The table lists the maximum shift of a host atom and defect formation energy of 11 chlorine vacancies, calculated with MACE-MPA-0+D3(BJ) in MACE 0.3.16.

<table>
<tr><th>crystal</th><th>crystal structure</th><th>defect</th><th>max. shift of a host atom (Å)</th><th>defect formation energy (eV)</th></tr>
<tr><td>AgCl</td><td>rock salt</td><td>Cl vacancy, cell of 31 atoms</td><td>0.69</td><td>0.9</td></tr>
<tr><td>NaClO4</td><td>Cmcm</td><td>Cl vacancy, cell of 35 atoms</td><td>1.07</td><td>1.6</td></tr>
<tr><td>Cd2PCl</td><td>R3m</td><td>Cl vacancy, cell of 27 atoms</td><td>0.84</td><td>2.6</td></tr>
<tr><td>Nb2Br5Cl3</td><td>Cm</td><td>Cl vacancy (site 2 of 3), cell of 29 atoms</td><td>0.26</td><td>2.6</td></tr>
<tr><td>HfTiCl8</td><td>P2</td><td>Cl vacancy (site 4 of 4), cell of 29 atoms</td><td>0.32</td><td>2.7</td></tr>
<tr><td>ZrI2Cl2</td><td>P2/c</td><td>Cl vacancy, cell of 29 atoms</td><td>0.35</td><td>3.3</td></tr>
<tr><td>ScCl3</td><td>R-3</td><td>Cl vacancy, +1.5% biaxial strain in the (0001) plane, cell of 31 atoms</td><td>0.46</td><td>3.3</td></tr>
<tr><td>Li6ZnCl8</td><td>Fm-3m</td><td>Cl vacancy (6-fold site), cell of 29 atoms</td><td>0.19</td><td>3.6</td></tr>
<tr><td>KLaCl4</td><td>R-3m</td><td>Cl vacancy (10-fold site), cell of 23 atoms</td><td>0.51</td><td>3.6</td></tr>
<tr><td>Na3BrCl2</td><td>I4/mmm</td><td>Cl vacancy, cell of 29 atoms</td><td>0.18</td><td>4.0</td></tr>
<tr><td>Sc2BiClO4</td><td>P4/mmm</td><td>Cl vacancy, cell of 31 atoms</td><td>0.05</td><td>4.1</td></tr>
</table>

Crystals with a larger maximum shift of a host atom mostly have a lower defect formation energy. The Cl vacancy in KLaCl4 runs against this: its maximum shift of a host atom is larger than that of the Cl vacancy in Nb2Br5Cl3 (0.51 Å against 0.26 Å), but its defect formation energy is higher (3.6 eV against 2.6 eV).

All defects are neutral. Their energies refer to exchange of atoms with the pure elements.